### Shear modulus and bulk modulus across crystals of space group P2_1/c

I calculated the shear modulus and bulk modulus for 11 crystals of space group P2_1/c with SevenNet-l3i5, using SevenNet, and put the results in the table below.

```
crystal	shear modulus (GPa)	bulk modulus (GPa)
CoAgBi4	6	48.0
BaSnO2	20	42.5
Na2ZnTe2	7	19.6
TiTaO4	86	190.3
TaNbO4	73	230.4
LiLa2TaO6	48	100.1
HfNbO4	73	216.7
Gd2LuScO6	69	152.1
CdP4	16	56.5
Ba2Sb2O5	22	31.6
CoAuSe4	17	78.5
```

TiTaO4 has the highest shear modulus in the table (86 GPa), and CoAgBi4 has the lowest shear modulus (6 GPa). Broadly, the crystals with a higher shear modulus are the ones with a higher bulk modulus, though there are exceptions. Ba2Sb2O5 doesn't fit that tendency. Its shear modulus is higher than that of CdP4 (22 GPa against 16 GPa), yet its bulk modulus is lower (31.6 GPa against 56.5 GPa). Split the table by whether the crystals contain oxygen: the 7 that do average 56 GPa in shear modulus, the others 12 GPa.